## Results for the density of states near the Fermi level and mean nearest-neighbour distance of films with (010) faces

Calculations with LDA in VASP 6.6.1 gave the density of states near the Fermi level and mean nearest-neighbour distance for 11 films with (010) faces, which are tabulated below.

```
crystal         crystal structure    film  DOS within 0.2 eV of the Fermi level (states/eV per atom)  mean nearest-neighbour distance (Å)
TiAl2(010)                   Cmmm   6.0 Å                                                       0.43                                 2.69
TaNb2CN2(010)                Immm   4.4 Å                                                       0.48                                 2.14
FeCoNi(010)                  Imm2   3.5 Å                                                       1.62                                 2.36
PdPtSi2(010)               Pmn2_1  16.6 Å                                                       0.37                                 2.40
Al5Cu2(010)                   P-1  11.3 Å                                                       0.36                                 2.54
ZrTiSi4(010)                 Amm2   3.6 Å                                                       0.97                                 2.42
NbW(010)                     Cmmm   9.0 Å                                                       0.87                                 2.70
TiSi(010)                    Cmmm   6.1 Å                                                       0.73                                 2.60
VRuO4(010)                   Cmmm  13.1 Å                                                       0.64                                 1.84
WP2(010)                   Cmc2_1  16.6 Å                                                       0.32                                 2.27
RbKRe4As4(010)               C2/m   7.9 Å                                                       0.76                                 2.63
```

The mean nearest-neighbour distance ranged from 1.84 Å for VRuO4(010) to 2.70 Å for NbW(010). The values gave no indication of a clear link between the density of states near the Fermi level and the mean nearest-neighbour distance.